The following table contains calculated values of band gaps for 12 crystals that contain bismuth. The calculations were carried out in VASP with G0W0@PBEsol. For the relaxation of the crystal structures, which was done before these calculations, r2SCAN had been used. It should be kept in mind that the mean atomic mass follows from the formula and is not a result of the calculations.

```
crystal	structure	band gap (eV)	mean atomic mass (u)
Cs3Bi	Fm-3m	0.757	151.93
TlBiS2	R-3m	0.820	119.37
Al4Bi2SbAs	P-42m	0.851	90.32
K3Bi	Fm-3m	0.662	81.57
CdBiO3	R3	1.671	73.88
Cd2BiSbO6	R3	2.715	65.16
Li3Bi	Fm-3m	0.822	57.45
AlBiO3	P6_3/mmc	2.218	56.79
NaBiO3	R-3c	1.158	55.99
NaBiO3	R3c	1.241	55.99
LaAl2BiO6	P4/mmm	4.117	49.78
ScAl2BiO6	P4/mmm	3.764	40.39
```

The smallest band gap in this set, 0.662 eV, belongs to K3Bi, and the largest band gap, 4.117 eV, belongs to LaAl2BiO6. As a rule, crystals with a larger band gap are seen to have a lower mean atomic mass, although there are exceptions. The trend does not hold everywhere. Compared with NaBiO3 (R-3c), Cd2BiSbO6 has a larger band gap (2.715 eV against 1.158 eV), but its mean atomic mass is higher (65.16 u against 55.99 u). For the 7 crystals that contain oxygen, the band gap averages 2.412 eV. The remaining crystals average 0.782 eV.